**Calculated maximum zone-centre phonon frequency without LO shift, mean nearest-neighbour distance and minimum optical phonon frequency for crystals that contain lithium**

Below you find the maximum zone-centre phonon frequency without LO shift, mean nearest-neighbour distance and minimum optical phonon frequency of 8 crystals that contain lithium. None of these values were measured. They were calculated with PET-OMAD-S in UPET.

| crystal | structure | max. phonon at Γ, no LO shift (cm⁻¹) | mean nearest-neighbour distance (Å) | min. optical phonon at Γ (cm⁻¹) |
|---|---|---|---|---|
| LiV2HO6 | R3 | 1213 | 1.6413 | -1434.52 |
| NaLiCo2O4 | Pmm2 | 639 | 1.9324 | -71.57 |
| LiAs | NiAs type | 586 | 2.4578 | -94.80 |
| Li2InAg | Heusler | 373 | 2.7690 | 84.75 |
| Li2PtSb | F-43m | 369 | 2.7186 | 121.77 |
| LiAg | I4_1/amd | 362 | 2.7664 | 114.38 |
| Li2CdSiTe4 | I-4 | 355 | 2.6142 | 38.98 |
| LiCdBi | half-Heusler | 219 | 2.9425 | 111.22 |

Which crystal has the highest minimum optical phonon frequency? The answer is Li2PtSb, with 121.77 cm⁻¹. The lowest minimum optical phonon frequency is found for LiV2HO6, with -1434.52 cm⁻¹. A pattern appears when we sort by minimum optical phonon frequency. As the minimum optical phonon frequency becomes higher, the mean nearest-neighbour distance mostly becomes larger. Some crystals may break the pattern. Take Li2PtSb and Li2InAg as a counterexample. Their minimum optical phonon frequency values are 121.77 cm⁻¹ and 84.75 cm⁻¹. Their mean nearest-neighbour distance values are 2.7186 Å and 2.7690 Å. So Li2PtSb has the higher minimum optical phonon frequency, but its mean nearest-neighbour distance is smaller.

A phonon frequency can come out imaginary. In this table such a frequency is shown with a minus sign. So a negative entry means that this form of the structure is not stable.